**Values of minimum direct gaps for crystals that contain hydrogen**

This table lists the minimum direct gaps of 10 crystals that contain hydrogen, calculated with PBEsol in Quantum ESPRESSO. No calculation is needed for the mean atomic mass, since the formula fixes it.

```
crystal     structure  minimum direct gap (eV)  mean atomic mass (u)
TaNbH2O6           R3                     2.82                 37.19
NaHO             Cmcm                     2.96                 13.33
CsRbH2           R-3m                     2.28                 55.10
Na2BH4ClO4     P4/nmm                     4.62                 13.36
RbHO           P2_1/m                     3.26                 34.16
LiH2IO           Cmcm                     3.69                 30.37
Na3AgH4O4          Cm                     1.25                 20.41
BaTiTe2H2        Pmm2                     0.24                 73.74
Cs2NaAlH6       Fm-3m                     2.58                 32.18
BeH2           P3_121                     5.65                  3.68
```

The minimum direct gap and the mean atomic mass mostly move in opposite directions, so a larger minimum direct gap usually means a lower mean atomic mass. TaNbH2O6 and Na3AgH4O4 go against the trend. With 2.82 eV against 1.25 eV, TaNbH2O6 has the larger minimum direct gap, yet its mean atomic mass of 37.19 u is higher than the 20.41 u of Na3AgH4O4. The same happens with LiH2IO and NaHO: LiH2IO has the larger minimum direct gap, 3.69 eV versus 2.96 eV, while its mean atomic mass is higher, 30.37 u versus 13.33 u.